This entry collects degree of spin polarisation near the Fermi level, density of states near the Fermi level and net spin moment per atom for 9 crystals that contain rhenium. The values come from PBE calculations carried out in CP2K. The geometries come from an earlier relaxation with rev-vdW-DF2.

| crystal | structure | degree of spin polarisation (%) | DOS within 0.2 eV of the Fermi level (states/eV per atom) | net moment per atom (μB) |
|---|---|---|---|---|
| Re2SeS3 | P3m1 | 17.0 | 0.775 | 0.059 |
| TiReTe4 | P-6m2 | 4.0 | 0.669 | 0.042 |
| ReSnSe4 | P2/m | 24.4 | 0.563 | 0.167 |
| ReSnSe4 | P3m1 | 56.8 | 0.494 | 0.150 |
| ReMoSeS3 | P3m1 | 23.0 | 0.480 | 0.088 |
| ReSnSe4 | P-3m1 | 53.8 | 0.457 | 0.160 |
| ReSnS4 | P3m1 | 76.9 | 0.414 | 0.139 |
| ReSnSeS3 | P3m1 | 65.1 | 0.403 | 0.144 |
| ZrReSnSe6 | P3m1 | 40.5 | 0.365 | 0.108 |

On the whole, the degree of spin polarisation near the Fermi level tends to be lower where the density of states near the Fermi level is higher. The tendency does not hold for ReSnSe4 (P3m1) and ZrReSnSe6. Although ReSnSe4 (P3m1) has a higher density of states near the Fermi level (0.494 states/eV per atom, against 0.365 states/eV per atom for ZrReSnSe6), its degree of spin polarisation near the Fermi level of 56.8 % is higher than the 40.5 % of ZrReSnSe6. Of the crystals listed, Re2SeS3 has the highest density of states near the Fermi level (0.775 states/eV per atom) and ZrReSnSe6 the lowest (0.365 states/eV per atom). Averaged over the 6 crystals that contain tin, the density of states near the Fermi level is 0.449 states/eV per atom, compared with 0.641 states/eV per atom for the others.